Using CP2K at the LDA level, we obtain the density and mean nearest-neighbour distance for 8 crystals that contain sulfur. The table below summarizes them. Unlike the other columns, the mean atomic mass requires no calculation, since the formula determines it.

| crystal | density (g/cm³) | mean atomic mass (u) | mean nearest-neighbour distance (Å) |
|---|---|---|---|
| CdHgTeS (R3m) | 6.8 | 118 | 2.5845 |
| HgSnPb3S5 (I4mm) | 7.8 | 110 | 2.7499 |
| SnSO (P2_13) | 6.0 | 56 | 2.2818 |
| CrS2 (Fd-3m) | 4.0 | 39 | 2.2999 |
| ZrSnTe2S2 (P3m1) | 5.8 | 88 | 2.6742 |
| Ge4Se3S (Imma) | 5.7 | 70 | 2.6922 |
| Mg4Se3S (Cm) | 3.0 | 46 | 2.5046 |
| Mg2SbS2 (P6_3/mmc) | 3.4 | 47 | 2.5499 |

- The density spans a range from 3.0 g/cm³ for Mg4Se3S to 7.8 g/cm³ for HgSnPb3S5.
- On the whole, the density grows with the mean atomic mass, although the trend admits exceptions.
- CdHgTeS and HgSnPb3S5 depart from the trend. With a mean atomic mass of 118 u, CdHgTeS exceeds HgSnPb3S5 (110 u), yet the density of CdHgTeS, 6.8 g/cm³, is lower than that of HgSnPb3S5, 7.8 g/cm³.
- Although the atoms of CdHgTeS weigh more than those of HgSnPb3S5, CdHgTeS has the lower density. Its atoms occupy more space, 28.9 Å³ against 23.4 Å³, and this outweighs their greater mass.
- The 3 crystals that contain tin have a mean density of 6.5 g/cm³, the others one of 4.6 g/cm³.

As a rule, LDA yields slightly smaller volumes than measurement and therefore slightly larger densities.